## Table of transverse speed of sound, Young's modulus and Poisson's ratio for a set of crystals that contain cobalt

The following table gives calculated values for 13 crystals that contain cobalt. The transverse speed of sound, Young's modulus and Poisson's ratio were computed with PBE, and all runs were performed with the unnamed plane-wave code.

| crystal | structure | transverse speed of sound (km/s) | Young's modulus (GPa) | Poisson's ratio |
|---|---|---|---|---|
| MgCo2O4 | Pmmn | 2.93 | 117.75 | 0.375 |
| MnCoO3 | R-3 | 3.05 | 143.44 | 0.370 |
| CoAu | P4/mmm | 1.91 | 143.03 | 0.350 |
| MgCo2O4 | spinel | 3.80 | 193.70 | 0.332 |
| TiCo | CsCl type | 3.23 | 182.55 | 0.316 |
| FeCo2Ni | P4/mmm | 3.27 | 241.00 | 0.297 |
| Co3Au | Cu3Au type | 2.75 | 237.90 | 0.286 |
| CoSi | P2_13 | 4.18 | 296.07 | 0.275 |
| ZrCoP2 | P4/nmm | 3.74 | 217.28 | 0.274 |
| Ti4Co4Sb3As | P-43m | 3.28 | 199.03 | 0.272 |
| Al3GaCo4 | Im-3m | 3.84 | 256.08 | 0.263 |
| Al2CoRh | P4/mmm | 3.88 | 269.27 | 0.258 |
| Al4Co3Ru | Im-3m | 4.32 | 302.44 | 0.229 |

In general, the higher the Poisson's ratio, the lower the Young's modulus, with some exceptions. The comparison of FeCo2Ni with Ti4Co4Sb3As runs against this tendency. Although the Poisson's ratio of FeCo2Ni is higher, at 0.297 compared with 0.272, its Young's modulus of 241.00 GPa is higher than the 199.03 GPa of Ti4Co4Sb3As. For the 3 entries that contain oxygen, the mean Young's modulus amounts to 151.63 GPa, as against 234.47 GPa for the remainder.